**Computed minimum optical phonon frequency, lattice parameter a and maximum zone-centre phonon frequency without LO shift for a set of crystals of space group I-42d that contain selenium**

We calculated the minimum optical phonon frequency, lattice parameter a and maximum zone-centre phonon frequency without LO shift of 9 crystals of space group I-42d that contain selenium with r2SCAN, using the unnamed code, and the results are collected in the following table.

| crystal | min. optical phonon at Γ (cm⁻¹) | a (Å) | max. phonon at Γ, no LO shift (cm⁻¹) |
|---|---|---|---|
| GaAgSe2 | 24.79 | 6.02 | 240.0 |
| Cd2SeS | 46.43 | 6.01 | 275.4 |
| ScCuSe2 | 51.09 | 5.73 | 284.8 |
| MgCdSe2 | 53.58 | 6.03 | 290.9 |
| InCuSe2 | 57.58 | 5.80 | 210.5 |
| GaCuSe2 | 65.43 | 5.61 | 245.1 |
| Mg2TeSe | 67.61 | 6.21 | 304.5 |
| CuBSe2 | 78.00 | 5.29 | 578.6 |
| Mg2SeS | 96.58 | 5.81 | 335.0 |

Among the crystals considered, CuBSe2 has the highest maximum zone-centre phonon frequency without LO shift (578.6 cm⁻¹) and InCuSe2 the lowest (210.5 cm⁻¹). For most of the crystals, a higher minimum optical phonon frequency goes together with a higher maximum zone-centre phonon frequency without LO shift. An exception is InCuSe2: its minimum optical phonon frequency (57.58 cm⁻¹) is higher than that of Cd2SeS (46.43 cm⁻¹), yet its maximum zone-centre phonon frequency without LO shift (210.5 cm⁻¹) is lower than that of Cd2SeS (275.4 cm⁻¹).